Table lists 6 crystals of space group Pmmm that contain arsenic with maximum zone-centre phonon frequency without LO shift, lattice parameter b and lattice parameter a, calculated with SevenNet-l3i5 in SevenNet.

```
crystal     max. phonon at Γ, no LO shift (cm⁻¹)   b (Å)  a (Å)
Sc2ZrAs2S2                                   264  5.3063   5.27
ZnAlCuAs2                                    260  3.9099   3.75
AlCuGeAs2                                    267  3.6950   3.83
MgAlCuAs2                                    262  4.2574   3.79
AlCuPbAs2                                    262  4.9693   3.54
AlCuSnAs2                                    256  4.4374   3.62
```

In most rows a higher maximum zone-centre phonon frequency without LO shift goes with a larger lattice parameter a. Counterexample: maximum zone-centre phonon frequency without LO shift of AlCuPbAs2 is higher than that of ZnAlCuAs2 (262 cm⁻¹, 260 cm⁻¹), yet the lattice parameter a of AlCuPbAs2 is smaller (3.54 Å, 3.75 Å).

The largest lattice parameter a belongs to Sc2ZrAs2S2 (5.27 Å) and the smallest to AlCuPbAs2 (3.54 Å). Down the group, lattice parameter a falls at each step: AlCuGeAs2 3.83 Å, AlCuSnAs2 3.62 Å, AlCuPbAs2 3.54 Å.